We calculate the mean nearest-neighbour distance and density of states near the Fermi level of 17 crystals that contain copper with vdW-DF-C09, using SIESTA, and collect the results in the table below. The mean atomic mass needs no calculation, since the formula fixes it.

```
crystal      structure  mean nearest-neighbour distance (Å)  mean atomic mass (u)  DOS within 0.2 eV of the Fermi level (states/eV per atom)
Cu3Se2         P-42_1m                                 2.45                 69.72                                                       0.84
ZnNiCu2         P4/mmm                                 2.50                 62.79                                                       0.28
NiCu4Ag2          I4mm                                 2.50                 75.52                                                       0.34
Al2Cu           I4/mcm                                 2.53                 39.17                                                       0.34
Al4CuRh           Cmmm                                 2.54                 45.73                                                       0.40
Al2CuRu           Cmme                                 2.54                 54.64                                                       0.48
CuAg2           I4/mcm                                 2.56                 93.10                                                       0.30
LaCu5           P6/mmm                                 2.57                 76.11                                                       0.67
Al3Cu2Rh        P4/mmm                                 2.58                 51.82                                                       0.35
NiCu2PdSn4       P-3m1                                 2.60                 95.88                                                       0.39
Al2Cu           I4/mmm                                 2.63                 39.17                                                       0.34
In2Cu3Bi          Amm2                                 2.65                104.88                                                       0.34
In2Cu3Ag          Amm2                                 2.66                 88.02                                                       0.25
Mn3CuAu2Sn2       Amm2                                 2.73                107.47                                                       0.68
Hf2Cu           I4/mmm                                 2.80                140.18                                                       0.52
InCuAg2         P4/mmm                                 2.82                 98.53                                                       0.29
InCuPb2         P4/mmm                                 3.23                148.19                                                       0.40
```

The mean nearest-neighbour distance ranges from 2.45 Å for Cu3Se2 to 3.23 Å for InCuPb2. In most cases, a higher mean atomic mass goes together with a larger mean nearest-neighbour distance. One departure is seen for NiCu4Ag2, whose mean atomic mass of 75.52 u is higher than the 39.17 u of Al2Cu (I4/mmm), while its mean nearest-neighbour distance of 2.50 Å is smaller than the 2.63 Å of Al2Cu (I4/mmm).